Here we look at 6 crystals that contain zinc. Their effective electron mass, band gap and mean nearest-neighbour distance were calculated in VASP 6.6.1 with OFR2, and the table below shows the results. The mean atomic mass is included for comparison. It follows from the formula rather than from any calculation.

```
crystal,structure,electron mass (mₑ),band gap (eV),mean nearest-neighbour distance (Å),mean atomic mass (u)
Mg2Zn2CdTe5,I-4m2,0.143,1.666,2.70,93
Mg2Zn2CdSe5,I-4m2,0.151,1.666,2.50,69
Mg2Zn2CdS5,I-4m2,0.223,2.260,2.38,45
Zn2SiSnO6,R3,0.244,2.131,1.87,37
HfZn2SiO6,R3,0.359,3.554,1.86,43
ZnCN2,R-3m,0.699,2.027,1.47,26
```

As for the effective electron mass, the two ends of the range are marked by ZnCN2 with 0.699 mₑ and by Mg2Zn2CdTe5 with 0.143 mₑ. Here the relation is strict: the order of the crystals by mean nearest-neighbour distance is exactly their order by effective electron mass turned around.

Grouping the crystals gives the following means for the effective electron mass: 0.172 mₑ for the 3 that contain cadmium, and 0.434 mₑ for the remainder. Going down the group in Mg2Zn2CdS5 0.223 mₑ, Mg2Zn2CdSe5 0.151 mₑ, Mg2Zn2CdTe5 0.143 mₑ, the effective electron mass decreases from one member to the next.